The mean nearest-neighbour distance, band gap and lattice parameter c given here for 11 crystals of space group C2 are results of rVV10 calculations run in the unnamed plane-wave code.

```json
[
  {"crystal": "Te5Se", "mean nearest-neighbour distance (Å)": 2.8192, "band gap (eV)": 0.19, "c (Å)": 7.7053},
  {"crystal": "TeSe", "mean nearest-neighbour distance (Å)": 2.6900, "band gap (eV)": 0.27, "c (Å)": 7.5557},
  {"crystal": "TeSe5", "mean nearest-neighbour distance (Å)": 2.5099, "band gap (eV)": 0.44, "c (Å)": 7.4570},
  {"crystal": "TiVP2Te6", "mean nearest-neighbour distance (Å)": 2.5474, "band gap (eV)": 0.00, "c (Å)": 7.3965},
  {"crystal": "NbBr2O", "mean nearest-neighbour distance (Å)": 2.2566, "band gap (eV)": 0.79, "c (Å)": 7.1156},
  {"crystal": "BiTeS2", "mean nearest-neighbour distance (Å)": 2.6500, "band gap (eV)": 0.32, "c (Å)": 7.0207},
  {"crystal": "VFeP2S6", "mean nearest-neighbour distance (Å)": 2.1415, "band gap (eV)": 0.36, "c (Å)": 6.6447},
  {"crystal": "VCoP2S6", "mean nearest-neighbour distance (Å)": 2.1459, "band gap (eV)": 0.00, "c (Å)": 6.6294},
  {"crystal": "VNiP2S6", "mean nearest-neighbour distance (Å)": 2.1621, "band gap (eV)": 0.00, "c (Å)": 6.6132},
  {"crystal": "VCrP2Se8", "mean nearest-neighbour distance (Å)": 2.3138, "band gap (eV)": 0.00, "c (Å)": 6.4084},
  {"crystal": "TeSe11", "mean nearest-neighbour distance (Å)": 2.4851, "band gap (eV)": 0.47, "c (Å)": 5.2541}
]
```

The lattice parameter c ranges from 5.2541 Å for TeSe11 to 7.7053 Å for Te5Se. As a tendency, the mean nearest-neighbour distance increases with the lattice parameter c. Compared with TeSe11, VFeP2S6 goes against the tendency. Its lattice parameter c is larger (6.6447 Å against 5.2541 Å), but its mean nearest-neighbour distance is smaller (2.1415 Å against 2.4851 Å). A similar exception appears for TeSe5 relative to BiTeS2. Its lattice parameter c is larger (7.4570 Å against 7.0207 Å), while its mean nearest-neighbour distance is smaller (2.5099 Å against 2.6500 Å).